# The volume per atom and band gap of crystals of four elements as calculated

Below are 6 crystals of four elements with their volume per atom and band gap. All values are calculated, with PBEsol in VASP. Whether all of these crystals can actually be made is not settled by calculations like these, and some exist only on paper.

| crystal | volume per atom (Å³) | band gap (eV) |
|---|---|---|
| ScAlB2N4 (R3m) | 8.9 | 2.26 |
| ZnCdSiO4 (Pmc2_1) | 10.0 | 1.54 |
| Ca6TeCN2 (P4/mmm) | 20.4 | 0.28 |
| Ge2BiSb3Se8 (Pm) | 26.3 | 0.00 |
| Zr2Hf2CN2 (R3m) | 13.5 | 0.00 |
| ZrV2W3Si3 (Amm2) | 14.8 | 0.00 |

Crystals with a larger band gap mostly have a smaller volume per atom. The tendency does not hold for Ca6TeCN2 and Zr2Hf2CN2. The band gap of Ca6TeCN2 is larger (0.28 eV against 0.00 eV), but its volume per atom (20.4 Å³) is larger than that of Zr2Hf2CN2 (13.5 Å³).